# Gap between filled and empty levels, defect formation energy, outward shift of the neighbours and maximum shift of a host atom in a set of point defects in crystals that contain lead

Here we have calculated the gap between filled and empty levels, defect formation energy, outward shift of the neighbours and maximum shift of a host atom for 11 point defects in crystals that contain lead, using PBEsol as the method and the unnamed code as the program, and collected the results in a table.

```
crystal      crystal structure                                                       defect  gap between filled and empty levels (eV)  defect formation energy (eV)  mean outward shift of neighbours (Å)  max. shift of a host atom (Å)
ScNbPb2O6                 Amm2                                 Pb vacancy, cell of 29 atoms                                       0.7                          4.09                                 0.234                          0.678
PbCl2                     Pnma                   Cl vacancy (4-fold site), cell of 23 atoms                                       0.5                          3.13                                 0.002                          0.565
Pb3TeSeS                  P3m1   Se-on-Pb antisite (next to 3 S and 3 Se), cell of 24 atoms                                       0.5                          2.16                                 0.057                          0.156
MgPbTeSe                   R3m                          Te-on-Pb antisite, cell of 28 atoms                                       0.4                          1.89                                 0.026                          0.426
Pb6Te2Se3S                P3m1             S-on-Se antisite (site 1 of 3), cell of 48 atoms                                       0.3                          0.02                                -0.059                          0.075
Mg2SnPbSe4                Pmm2            Sn-on-Mg antisite (site 1 of 2), cell of 32 atoms                                       0.3                          1.61                                 0.124                          0.167
GePbC2                    P3m1             C-on-Ge antisite (site 2 of 2), cell of 32 atoms                                       0.0                          3.35                                -0.148                          0.553
Pb4TeSe3                  Cmmm  Se-on-Pb antisite (next to 4 Se and 2 Te), cell of 32 atoms                                       0.0                          1.98                                -0.007                          0.251
Sn3PbSe4                 Pm-3m           Pb-on-Se antisite (next to 6 Sn), cell of 32 atoms                                       0.0                          1.95                                 0.072                          0.072
SiPbTeC                      –                          Pb vacancy, sheet, cell of 35 atoms                                       0.0                          3.27                                 0.319                          0.329
MgSn2Pb2Se5               Imm2            Se-on-Pb antisite (site 2 of 2), cell of 30 atoms                                       0.0                          1.96                                 0.039                          0.349
```

There is a clear trend between the defect formation energy and the maximum shift of a host atom. On the whole, the crystals with a higher defect formation energy also show a larger maximum shift of a host atom. The comparison of the Se-on-Pb antisite in Pb3TeSeS with the Te-on-Pb antisite in MgPbTeSe goes against the trend. Although the Se-on-Pb antisite in Pb3TeSeS has the higher defect formation energy of the two, 2.16 eV rather than 1.89 eV, its maximum shift of a host atom is smaller: 0.156 Å against 0.426 Å. The defect formation energy of the Pb-on-Se antisite in Sn3PbSe4 (1.95 eV) is almost equal to that of the Se-on-Pb antisite in MgSn2Pb2Se5 (1.96 eV), and yet their values of maximum shift of a host atom are clearly apart: 0.072 Å for the Pb-on-Se antisite in Sn3PbSe4 and 0.349 Å for the Se-on-Pb antisite in MgSn2Pb2Se5. Among the crystals listed, 7 contain selenium. Their defect formation energy averages 1.65 eV, compared with 3.46 eV for the others. We treat every defect as neutral, and the energies assume that atoms are exchanged with the pure elements.